Surface energy, electron affinity and band gap results for films that contain tellurium

All values in this table were calculated with PBEsol, using SIESTA. It covers the surface energy, electron affinity and band gap of 10 films that contain tellurium.

| crystal | crystal structure | film | surface energy (J/m²) | electron affinity (eV) | band gap (eV) |
|---|---|---|---|---|---|
| TeSe5(100) | C2 | 5.3 Å | 0.316 | 5.41 | 0.435 |
| CdTe(10-10) | P3_121 | 5.2 Å | 0.173 | 4.66 | 0.742 |
| Ge5Te3S2(010) | Cm | 8.0 Å | 0.361 | 4.02 | 0.732 |
| GeTe(001) | rock salt | 4.3 Å | 0.301 | 3.86 | 0.520 |
| Cd2TeSe(100) | P4/nmm | 8.3 Å | 0.308 | 3.85 | 0.978 |
| HgTe(110) | zinc blende | 7.0 Å | 0.312 | 3.68 | 1.179 |
| Zn3Te2Se(100) | Imm2 | 8.4 Å | 0.399 | 3.18 | 2.187 |
| Mg2Cd3Te5(11-20) | R3m | 4.6 Å | 0.298 | 3.06 | 2.571 |
| Mg4TeS3(11-20) | P3m1 | 8.3 Å | 0.486 | 2.99 | 2.655 |
| BaTe(110) | rock salt | 4.9 Å | 0.528 | 1.22 | 2.945 |

The band gap ranged from 0.435 eV for TeSe5(100) to 2.945 eV for BaTe(110). In most cases, the crystals with the larger electron affinity showed the smaller band gap. Against the tendency, CdTe(10-10) shows a larger electron affinity than GeTe(001) (4.66 eV vs. 3.86 eV), while its band gap is larger (0.742 eV vs. 0.520 eV).